## Computed values of density, maximum zone-centre phonon frequency without LO shift and minimum optical phonon frequency for crystals that contain magnesium

The table lists the density, maximum zone-centre phonon frequency without LO shift and minimum optical phonon frequency of 15 crystals that contain magnesium, all calculated with rigid-ion Morse in LAMMPS.

```
crystal,structure,density (g/cm³),"max. phonon at Γ, no LO shift (cm⁻¹)",min. optical phonon at Γ (cm⁻¹)
Li6MgO4,P6_3mc,2.15,774.36,-95.3
ScAlMgO4,R3m,3.53,796.11,149.4
Mg4ZrTiO8,C2/m,3.75,840.58,154.6
MgAl4CoO8,F-43m,4.04,939.79,211.7
Mg2TiGeO6,P4/mmm,4.16,824.63,-157.4
MgZnO2,R3m,4.25,647.47,112.0
Mg4ZrSnO8,F-43m,4.32,920.76,139.2
Mg3ZnO4,Cmmm,4.46,703.70,170.2
Mg3ZnO4,R-3m,4.46,716.87,131.7
MgCo3O4,Cm,4.59,608.40,114.3
MgZnO2,P-6m2,4.59,631.89,221.3
Mg2ZrSnO6,I4/m,4.75,987.48,-250.9
Mg2Zn5O7,Cm,4.91,662.12,82.7
MgZnGe2O6,Cm,5.02,887.79,114.1
Mg2GeSnO6,C2/m,5.46,827.91,86.3
```

The highest density in the table, 5.46 g/cm³, was found for Mg2GeSnO6. The lowest, 2.15 g/cm³, was found for Li6MgO4. Sorting the crystals by minimum optical phonon frequency did not bring the densities into any clear order.

The phonon frequencies below included negative values. By convention these represented imaginary frequencies, and they marked the structure as not stable in this form.